Below are minimum direct gap, mean nearest-neighbour distance and formation energy of 18 crystals that contain cadmium. All values were calculated with PBEsol using VASP.

| crystal | structure | minimum direct gap (eV) | mean nearest-neighbour distance (Å) | formation energy (eV/atom) |
|---|---|---|---|---|
| HfCdSi2O7 | C2 | 3.79 | 1.72 | −2.7984 |
| BaCdWMoO8 | I-4 | 2.59 | 1.91 | −2.2060 |
| Ba2CdO3 | Pnma | 2.11 | 2.40 | −2.1718 |
| SrCdS2O8 | Amm2 | 3.34 | 1.64 | −1.8842 |
| CaZn2CdO4 | Pm | 0.94 | 2.03 | −1.7120 |
| MgZnCd2O4 | Amm2 | 0.36 | 2.03 | −1.5345 |
| MgCdSnO3 | P3m1 | 0.68 | 2.12 | −1.5183 |
| Mg4CdSe3S2 | I-4m2 | 1.98 | 2.51 | −1.1533 |
| Li2CdSiS4 | I-42m | 2.84 | 2.25 | −0.9856 |
| Mg4Cd4Te7Se | P3m1 | 1.12 | 2.74 | −0.6209 |
| Zn3Cd2Se5 | R3m | 0.67 | 2.48 | −0.5978 |
| Cd5HgS6 | P3m1 | 0.61 | 2.53 | −0.5446 |
| Cd6TeSe5 | Cm | 0.31 | 2.65 | −0.5212 |
| BeCd2HgTe4 | Pmm2 | 0.59 | 2.63 | −0.2768 |
| Cd2Ge2N3Cl3 | R3 | 1.13 | 2.13 | −0.2540 |
| TiCdCu2Te4 | I-42m | 0.43 | 2.60 | −0.2403 |
| ZnCdSi2As4 | I-4 | 0.82 | 2.41 | −0.1222 |
| CdSb2 | Pna2_1 | 0.61 | 2.80 | 0.0462 |

The formation energy ranges from −2.7984 eV/atom for HfCdSi2O7 to 0.0462 eV/atom for CdSb2. Crystals with a higher formation energy mostly have a larger mean nearest-neighbour distance as well. ZnCdSi2As4 and Mg4Cd4Te7Se go against this: ZnCdSi2As4 has the higher formation energy (−0.1222 eV/atom against −0.6209 eV/atom), yet its mean nearest-neighbour distance is smaller, 2.41 Å against 2.74 Å. Mean formation energy: −1.9750 eV/atom for the 7 entries that contain oxygen, −0.4791 eV/atom for the rest. BaCdWMoO8: formation energy −2.2060 eV/atom, mean nearest-neighbour distance 1.91 Å. Ba2CdO3: formation energy −2.1718 eV/atom, mean nearest-neighbour distance 2.40 Å. Close in formation energy, far apart in mean nearest-neighbour distance.